### Formation energy and band gap of crystals that contain lithium

Calculated values of formation energy and band gap are given for 13 crystals that contain lithium. All calculations were carried out in SIESTA at the PBEsol+D3 level. Band gaps obtained with PBEsol+D3 are, as a rule, smaller than measured band gaps.

| crystal | structure | formation energy (eV/atom) | band gap (eV) |
|---|---|---|---|
| BaLi2MgAs2O8 | P-3 | -2.142 | 3.65 |
| Li2Ag2I2O | I4/mmm | -0.991 | 0.87 |
| LiHgAs | half-Heusler | -0.388 | 0.00 |
| KLiBi2O6 | R32 | -1.122 | 0.19 |
| Li6HS2I | C2 | -1.213 | 2.87 |
| LiIO3 | P6_3 | -1.043 | 2.28 |
| CsLiSO4 | P6_3 | -2.042 | 5.54 |
| Li2Se | antifluorite | -1.331 | 3.02 |
| LiBiO3 | R-3c | -1.220 | 0.44 |
| LiAsI4 | C2/m | -1.009 | 1.28 |
| LiNO2 | Imm2 | -1.148 | 1.85 |
| LiAsBr4 | C2/m | -1.173 | 1.80 |
| LiMgAs | half-Heusler | -0.801 | 1.45 |

The band gap ranges from 0.00 eV for LiHgAs to 5.54 eV for CsLiSO4. A tendency is seen for the band gap to be smaller where the formation energy is higher. An exception to this tendency is LiIO3: its formation energy is higher than that of LiBiO3 (-1.043 eV/atom against -1.220 eV/atom), yet its band gap is larger (2.28 eV against 0.44 eV). A further exception is found for LiMgAs and KLiBi2O6: the formation energy of LiMgAs is higher (-0.801 eV/atom against -1.122 eV/atom), yet its band gap is larger (1.45 eV against 0.19 eV). A similar formation energy does not imply a similar band gap, as seen for Li6HS2I (-1.213 eV/atom, 2.87 eV) and LiBiO3 (-1.220 eV/atom, 0.44 eV).